# Table of distance to the site's neighbours and change in volume per atom for rubidium-doped crystals

The distance to the site's neighbours and change in volume per atom in this table rest on calculations with PET-OMat-S in UPET and cover 12 rubidium-doped crystals.

```
crystal,crystal structure,defect,mean distance to neighbours (Å),change in volume (%)
CsO2,I4/mmm,"Rb-doped, cell of 24 atoms",3.10,-2.0
Cs2MnTe2,C2/c,"Rb-doped, cell of 30 atoms",4.03,-0.7
BaTiO3,P4mm,"Rb-doped, cell of 40 atoms",2.96,1.9
KCuH3,I4/mcm,"Rb-doped, cell of 40 atoms",2.90,1.8
Sr3V2O8,R-3m,"Rb-doped, cell of 52 atoms",2.80,1.1
Cs,hcp,"Rb-doped, cell of 36 atoms",5.40,-0.6
BaZrO3,cubic perovskite,"Rb-doped, cell of 40 atoms",3.06,-0.1
K2LiAgS2,P-4m2,"Rb-doped, cell of 24 atoms",3.36,1.2
Ba2ZrPbO6,Fm-3m,"Rb-doped, cell of 40 atoms",3.11,0.1
Ca2ZnGe3H2,Pm,"Rb-doped, cell of 32 atoms",2.67,3.7
Ba2LaCu3O6,P4/mmm,"Rb-doped, cell of 24 atoms",2.95,0.5
BaWO4,I4_1/a,"Rb-doped, cell of 24 atoms",2.91,1.4
```

No crystal here exceeds Rb-doped Ca2ZnGe3H2 in change in volume per atom (3.7 %), and none falls below Rb-doped CsO2 (-2.0 %). A larger distance to the site's neighbours generally goes along with a smaller change in volume per atom in this table, although the trend is not strict. Compared with Rb-doped Sr3V2O8, Rb-doped BaTiO3 has a larger distance to the site's neighbours (2.96 Å against 2.80 Å) and still a change in volume per atom that is larger (1.9 % against 1.1 %). The mean change in volume per atom is -1.1 % for the 3 crystals that contain caesium and 1.3 % for all other entries.